# Estimated Vickers hardness, Debye temperature and lattice parameter a for a set of crystals of space group P-43m

Listed below are the estimated Vickers hardness, Debye temperature and lattice parameter a of 9 crystals of space group P-43m. None of the values is taken from experiment: each was calculated with PET-OMat-S+D3(BJ), with UPET used for the runs.

| crystal | estimated Vickers hardness (GPa) | elastic Debye temperature (K) | a (Å) |
|---|---|---|---|
| GaIn3Sb4 | 2.82 | 189 | 6.44 |
| In4Sb3P | 3.03 | 200 | 6.39 |
| Ga3InSb4 | 3.75 | 225 | 6.23 |
| In4SbP3 | 4.05 | 253 | 6.06 |
| Al4As3P | 6.18 | 409 | 5.61 |
| Al4AsP3 | 6.80 | 488 | 5.50 |
| Al3InN4 | 14.96 | 686 | 4.53 |
| SiSn3C4 | 15.23 | 545 | 4.86 |
| Si3SnC4 | 22.85 | 840 | 4.52 |

At one end of the range lies Si3SnC4, whose Debye temperature of 840 K is the highest in the table. At the other end lies GaIn3Sb4, with 189 K. Sorting by lattice parameter a gives the same sequence of crystals as sorting by Debye temperature, read backwards. For the 4 crystals that contain antimony, the Debye temperature averages 217 K. The remaining crystals average 594 K.